The table lists the volume per atom and density of 11 crystals with the fcc structure, calculated with r2SCAN+D4 in VASP 6.6.1.

```
crystal  volume per atom (Å³)  density (g/cm³)
Ni                      10.42              9.4
Ir                      14.23             22.4
Tc                      14.28             11.3
Pt                      15.20             21.3
Al                      15.68              2.9
W                       16.15             18.9
Au                      16.90             19.4
Ti                      17.33              4.6
Cd                      21.46              8.7
K                       75.88              0.9
Cs                     121.79              1.8
```

At 121.79 Å³, the volume per atom of Cs is the largest in the table. The smallest is that of Ni, at 10.42 Å³. The volume per atom and the density tend to move in opposite directions: a larger volume per atom usually goes with a lower density. Compare Pt and Ni: the volume per atom is 15.20 Å³ for Pt and 10.42 Å³ for Ni, while the density is 21.3 g/cm³ and 9.4 g/cm³. So the crystal with the larger volume per atom here has the higher density. Pt has the larger volume per atom yet is the denser of the two. Its atoms are heavier on average, 195.1 u against 58.7 u for Ni. Since density is mean atomic mass divided by volume per atom, this difference in mass accounts for the higher density. Ir and Tc have nearly the same volume per atom, 14.23 Å³ and 14.28 Å³, but clearly different densities, 22.4 g/cm³ and 11.3 g/cm³.